Calculated lattice parameter c and formation energy for crystals of space group Pnnm

Below are 6 crystals of space group Pnnm. For each, the table gives lattice parameter c and formation energy as calculated with revPBE in SIESTA.

| crystal | c (Å) | formation energy (eV/atom) |
|---|---|---|
| RuS2 | 3.61 | -0.51 |
| NiP2 | 3.50 | -0.34 |
| IrS2 | 3.64 | -0.26 |
| NiAs2 | 3.61 | -0.16 |
| PtS2 | 3.69 | -0.10 |
| NiSb2 | 3.92 | -0.06 |

Lattice parameter c and formation energy tend to rise together. Where the lattice parameter c is larger, the formation energy is mostly higher. An example that breaks the trend is RuS2, whose lattice parameter c of 3.61 Å is larger than the 3.50 Å of NiP2, but whose formation energy of -0.51 eV/atom is lower than the -0.34 eV/atom of NiP2. Lattice parameter c ranges from 3.50 Å for NiP2 to 3.92 Å for NiSb2.